Calculated effective electron mass and minimum direct gap of crystals that contain hafnium

Calculations with mBJ in VASP were carried out for 17 crystals that contain hafnium. The table gives the resulting effective electron mass and minimum direct gap. The atomic positions and cell parameters were fixed at the result of a preceding relaxation with r2SCAN. The mean atomic mass listed in the table is not a result of the calculations but follows directly from the chemical formula.

```
crystal	electron mass (mₑ)	minimum direct gap (eV)	mean atomic mass (u)
Hf3SiGe2N8 (Pm)	0.509	3.205	58.63
HfTiO4 (Pc)	2.241	3.909	48.39
SrHfAl2O6 (R32)	0.808	5.182	41.61
HfGeO3 (cubic perovskite)	0.354	2.619	59.82
Mg2HfGeO6 (R3)	0.615	6.111	39.57
HfSi2O6 (C222)	4.978	7.917	36.74
BaHfAl2O6 (P4/mmm)	0.687	3.881	46.58
BaSr2Hf3O9 (P-3m1)	0.556	5.383	66.14
HfSiGeO6 (P2)	1.329	7.343	41.69
Hf2SiSnO8 (Cmm2)	0.611	4.813	52.65
LaHfNO2 (Pmma)	1.997	1.869	72.68
HfSn2Pb3O9 (Cmmm)	0.385	3.770	78.77
HfCoBi (half-Heusler)	1.387	1.471	148.80
Ba3HfSnO7 (I4mm)	0.617	4.339	68.43
Hf2Zn2GeO8 (C2/m)	0.544	4.460	52.95
Zr2HfTiO8 (Cmm2)	1.418	3.607	44.73
Sc2HfGeO7 (Cm)	2.371	5.859	41.18
```

No crystal in the table exceeds the minimum direct gap of HfSi2O6, which is 7.917 eV, and none falls below that of HfCoBi, which is 1.471 eV. A larger minimum direct gap mostly goes together with a lower mean atomic mass in this table. The tendency does not hold for BaSr2Hf3O9 and Zr2HfTiO8: with 5.383 eV the minimum direct gap of BaSr2Hf3O9 is larger than the 3.607 eV of Zr2HfTiO8, while the mean atomic mass of BaSr2Hf3O9, 66.14 u, is higher than that of Zr2HfTiO8, 44.73 u. For the 4 crystals that contain silicon, the minimum direct gap averages 5.819 eV. The corresponding figure for the other crystals is 4.035 eV.